The table lists minimum direct gap, volume per atom and density for 6 crystals that contain rhodium, calculated at the PBEsol level with Quantum ESPRESSO 7.5.

```
crystal       structure  minimum direct gap (eV)  volume per atom (Å³)  density (g/cm³)
TiRhAs     half-Heusler                     1.77                  16.5             7.57
KRhO2              R-3m                     1.64                  12.3             5.85
Li2AlRhO4         P-3m1                     1.24                  10.7             4.03
NbRhSn     half-Heusler                     0.91                  19.2             9.06
MnRh2O4          spinel                     0.65                  11.2             6.91
Li2GaRhO4         P-3m1                     0.56                  11.2             4.62
```

Where the density is higher, the volume per atom is usually larger too. Compared with KRhO2, MnRh2O4 has a higher density, 6.91 g/cm³ against 5.85 g/cm³, but a smaller volume per atom, 11.2 Å³ against 12.3 Å³.

Mean atomic mass over volume per atom gives the density. In u and Å³, a factor of 1.6605 converts it to g/cm³. Extremes of density: NbRhSn at 9.06 g/cm³ and Li2AlRhO4 at 4.03 g/cm³.